Calculated band gap and surface energy of films that contain hydrogen

Here are the band gap and surface energy of 12 films that contain hydrogen, as obtained from PBE calculations with FLEUR.

\begin{tabular}{lrrrr}
\hline
crystal & crystal structure & film & band gap (eV) & surface energy (J/m²) \\
\hline
VMoH(010) & Cm & 7.9 Å & 0.0 & 2.60 \\
ZrHfH4(010) & C2/m & 7.0 Å & 0.0 & 1.79 \\
NiH(110) & rock salt & 21.1 Å & 0.0 & 1.58 \\
ZrH(101) & P4\_2/mmc & 5.4 Å & 0.0 & 1.52 \\
TiH2(111) & fluorite & 23.0 Å & 0.0 & 1.29 \\
LaH3(110) & Fm-3m & 5.9 Å & 1.1 & 0.81 \\
CaMgH4(100) & P2\_1/m & 5.8 Å & 2.8 & 0.71 \\
MgH2(100) & rutile & 13.5 Å & 3.4 & 0.54 \\
Na3HF2(100) & C2/m & 10.0 Å & 3.6 & 0.52 \\
NaH(110) & rock salt & 6.8 Å & 2.9 & 0.45 \\
Sr2H3I(11-20) & P-3m1 & 10.6 Å & 2.4 & 0.39 \\
BaSrH4(101) & P4/mmm & 3.5 Å & 2.6 & 0.30 \\
\hline
\end{tabular}

There is a tendency for the band gap to be smaller where the surface energy is higher. MgH2(100) and Sr2H3I(11-20) go against this: the surface energy of MgH2(100) is higher (0.54 J/m² against 0.39 J/m²), yet its band gap is larger (3.4 eV against 2.4 eV). The trend also fails for Na3HF2(100) and BaSrH4(101). For Na3HF2(100) the surface energy is 0.52 J/m², against 0.30 J/m² for BaSrH4(101), so its surface energy is higher. Its band gap, however, is larger: 3.6 eV compared with 2.6 eV. BaSrH4(101) sits at the low end with a surface energy of 0.30 J/m², and VMoH(010) at the high end with 2.60 J/m².